## Crystals that contain selenium and their calculated maximum zone-centre phonon frequency without LO shift, isotopically pure lattice thermal conductivity at 300 K and mean nearest-neighbour distance

For 7 crystals that contain selenium, the maximum zone-centre phonon frequency without LO shift, isotopically pure lattice thermal conductivity at 300 K and mean nearest-neighbour distance given below were obtained from r2SCAN calculations performed in the unnamed plane-wave code.

```
crystal      structure  max. phonon at Γ, no LO shift (cm⁻¹)  lattice thermal conductivity at 300 K, single isotopes (W/(m K))  mean nearest-neighbour distance (Å)
ZnCdTeSe          Pmm2                                 179.9                                                                 6                                 2.58
Al2Se3          I4_1md                                 460.9                                                                 4                                 2.37
ZnBeSe2         Pmc2_1                                 518.1                                                                20                                 2.29
Zn3Cd2SeS4       I-4m2                                 316.4                                                                 6                                 2.42
Cd3HgTe2Se2       P3m1                                 186.0                                                                 1                                 2.72
Cu2GeSe3          Imm2                                 269.7                                                                 6                                 2.39
MgCdSe2          I-42d                                 290.9                                                                 6                                 2.59
```

The data show a tendency for the mean nearest-neighbour distance to be smaller in crystals whose maximum zone-centre phonon frequency without LO shift is higher. The tendency does not hold for Zn3Cd2SeS4 relative to Cu2GeSe3: with 316.4 cm⁻¹ against 269.7 cm⁻¹, Zn3Cd2SeS4 has the higher maximum zone-centre phonon frequency without LO shift, but its mean nearest-neighbour distance of 2.42 Å is larger than that of Cu2GeSe3, 2.39 Å. The mean nearest-neighbour distance of Cd3HgTe2Se2, 2.72 Å, is the largest mean nearest-neighbour distance in the set. At the other end lies ZnBeSe2, with 2.29 Å.